Effective electron mass and band gap of crystals that contain selenium

The table lists the effective electron mass and band gap of 8 crystals that contain selenium, calculated with BLYP in VASP 6.6.1. The crystal structures had been relaxed with PBEsol before these calculations.

| crystal | structure | electron mass (mₑ) | band gap (eV) |
|---|---|---|---|
| MnZn3Te3Se | Amm2 | 1.23 | 0.4 |
| P2Se5 | Fdd2 | 0.52 | 0.5 |
| La4Cu2AgAuSe8 | P2 | 0.43 | 1.1 |
| La2CuAgSe4 | Pma2 | 0.40 | 1.1 |
| LiGaSeS | Pmn2_1 | 0.28 | 0.7 |
| NaLiGa2Se4 | C222_1 | 0.27 | 1.9 |
| YCuSe2 | P2_1/c | 0.26 | 1.0 |
| NaLiIn2Se4 | C222_1 | 0.24 | 1.5 |

On the whole, the crystals whose effective electron mass is larger are those whose band gap is smaller. One counterexample is La4Cu2AgAuSe8, whose effective electron mass of 0.43 mₑ is larger than that of LiGaSeS (0.28 mₑ), although its band gap, 1.1 eV, is larger than the 0.7 eV of LiGaSeS. Of the crystals in the table, MnZn3Te3Se has the largest effective electron mass at 1.23 mₑ, and NaLiIn2Se4 has the smallest, at 0.24 mₑ. On average, the effective electron mass is 0.26 mₑ for the 3 crystals that contain lithium and 0.57 mₑ for the rest.